Crystals that contain oxygen: net spin moments per atom

Using rev-vdW-DF2+U as implemented in VASP, the net spin moments per atom of 10 crystals that contain oxygen were calculated. The results are shown below. All structures used here had first been relaxed with PBE. The mean atomic mass follows from the formula, so it is not a calculated result.

| crystal | structure | net moment per atom (μB) | mean atomic mass (u) |
|---|---|---|---|
| Sc2FeCoO6 | R3 | 0.1 | 30.07 |
| Sc2MnFeO6 | R3 | 0.1 | 29.67 |
| Sc2FeNiO6 | R3 | 0.2 | 30.04 |
| Sc2CrFeO6 | R3 | 0.2 | 29.37 |
| TiV3O8 | Cmmm | 0.2 | 27.39 |
| TaV3O8 | Cmmm | 0.3 | 38.48 |
| NbV3O8 | Cmmm | 0.3 | 31.14 |
| V3WO8 | Cmmm | 0.4 | 38.72 |
| Ba2TaFeO6 | P4/mmm | 0.5 | 60.74 |
| Ni3SO6 | R3 | 0.6 | 30.41 |

For the 4 crystals in the table that contain scandium, the mean net spin moment per atom comes to 0.2 μB. The remaining crystals have a mean of 0.4 μB. Taken as a whole, the table shows a tendency for the mean atomic mass to be higher in crystals whose net spin moment per atom is larger. For Sc2CrFeO6 (net spin moment per atom 0.2 μB, mean atomic mass 29.37 u) and Sc2FeCoO6 (net spin moment per atom 0.1 μB, mean atomic mass 30.07 u), the tendency fails: the larger net spin moment per atom belongs to Sc2CrFeO6, yet its mean atomic mass is lower. A further case of this kind is TiV3O8 compared with Sc2MnFeO6. Although TiV3O8 has the larger net spin moment per atom of the two, at 0.2 μB against 0.1 μB, its mean atomic mass is lower, at 27.39 u against 29.67 u. These results do not establish that every crystal listed can be made. Some of them are known only from calculations.